**Films that contain potassium: electron affinity, ionisation energy and minimum direct gap**

In this experiment 7 films that contain potassium were calculated with PBE+D4 in VASP, and their electron affinity, ionisation energy and minimum direct gap are set out below. No relaxation was performed at this stage. The structures had already been relaxed with PBE.

```json
[
  {"crystal": "KAlHF3(100)", "crystal structure": "–", "film": "7 Å, H at the surface", "electron affinity (eV)": 1.6, "ionisation energy (eV)": 7.20, "minimum direct gap (eV)": 5.9},
  {"crystal": "KAlBrF3(100)", "crystal structure": "–", "film": "7 Å, Br at the surface", "electron affinity (eV)": 2.6, "ionisation energy (eV)": 7.02, "minimum direct gap (eV)": 4.4},
  {"crystal": "KAlF4(100)", "crystal structure": "–", "film": "7 Å, F at the surface", "electron affinity (eV)": 2.7, "ionisation energy (eV)": 9.06, "minimum direct gap (eV)": 6.4},
  {"crystal": "K2BrCl(11-20)", "crystal structure": "R-3m", "film": "9.2 Å", "electron affinity (eV)": 1.7, "ionisation energy (eV)": 5.66, "minimum direct gap (eV)": 4.0},
  {"crystal": "KCl(110)", "crystal structure": "CsCl type", "film": "10.8 Å", "electron affinity (eV)": 1.4, "ionisation energy (eV)": 5.57, "minimum direct gap (eV)": 4.2},
  {"crystal": "KAlClF3(100)", "crystal structure": "–", "film": "7 Å, Cl at the surface", "electron affinity (eV)": 2.7, "ionisation energy (eV)": 7.79, "minimum direct gap (eV)": 5.1},
  {"crystal": "KI(110)", "crystal structure": "CsCl type", "film": "9.2 Å", "electron affinity (eV)": 2.0, "ionisation energy (eV)": 4.98, "minimum direct gap (eV)": 3.0}
]
```

Sorting the table by minimum direct gap shows the ionisation energy increasing for the most part. An exception is KAlHF3(100): its minimum direct gap is larger than that of KAlClF3(100) (5.9 eV against 5.1 eV), yet its ionisation energy is lower (7.20 eV against 7.79 eV). For the 4 crystals that contain fluorine, the mean minimum direct gap comes to 5.5 eV. The remaining crystals average 3.7 eV. The largest minimum direct gap belongs to KAlF4(100) (6.4 eV) and the smallest to KI(110) (3.0 eV).